We start with a table of 11 films that contain gold. Its columns show the surface energy, work function and mean nearest-neighbour distance, each calculated with Quantum ESPRESSO at the PBE level.

```
crystal,crystal structure,film,surface energy (J/m²),work function (eV),mean nearest-neighbour distance (Å)
AuPd(110),P4/nmm,8.1 Å,1.3,5.22,2.79
Au2Pd(001),Cmcm,4.1 Å,1.2,5.33,2.81
Ni2Au(100),C2/m,6.5 Å,0.9,5.10,2.54
AgAu4(001),Immm,14.7 Å,0.9,4.92,2.87
AgAu(10-11),R-3m,7.5 Å,0.9,4.78,2.87
Ag2Au(0001),CdI2 type,21.7 Å,0.8,4.54,2.92
Ag3Au(111),Cu3Au type,9.6 Å,0.8,4.57,2.91
Cd2CuAuPb2(110),F222,4.8 Å,0.5,4.14,2.72
In2Au(111),antifluorite,15.5 Å,0.5,3.86,2.89
AuSn4(001),Ccce,9.8 Å,0.4,4.30,2.83
Li2NiAuO4(100),I-4m2,8.6 Å,0.1,5.04,1.97
```

In most cases, a crystal whose work function is larger also has a higher surface energy. Compared with Ag2Au(0001), Li2NiAuO4(100) has the larger work function (5.04 eV against 4.54 eV), yet its surface energy of 0.1 J/m² is lower than the 0.8 J/m² of Ag2Au(0001).